**Crystals of space group C222 that contain antimony: lattice parameter a and bulk modulus**

I calculated the lattice parameter a and bulk modulus for 6 crystals of space group C222 that contain antimony with PET-OMAD-S, using UPET, and put the results in the table below.

| crystal | a (Å) | bulk modulus (GPa) |
|---|---|---|
| Ga6SbAsP4 | 5.579 | 71.0 |
| Al6SbAsP4 | 5.613 | 73.4 |
| In6SbAsP4 | 6.011 | 57.5 |
| In3SbP2 | 6.078 | 54.6 |
| AlGa2In2Sb5 | 6.265 | 44.1 |
| AlGa2In3Sb6 | 6.307 | 43.5 |

Broadly, the crystals with a higher bulk modulus are the ones with a smaller lattice parameter a, though there are exceptions. A case that breaks the pattern is Al6SbAsP4. Its bulk modulus is higher than that of Ga6SbAsP4 (73.4 GPa vs. 71.0 GPa), and still its lattice parameter a is larger, 5.613 Å against 5.579 Å for Ga6SbAsP4.

Look at Al6SbAsP4 5.613 Å, Ga6SbAsP4 5.579 Å, In6SbAsP4 6.011 Å: one element changes down a group, but there is no steady rise or fall in the lattice parameter a. AlGa2In3Sb6 has the largest lattice parameter a in the table (6.307 Å), and Ga6SbAsP4 has the smallest lattice parameter a (5.579 Å).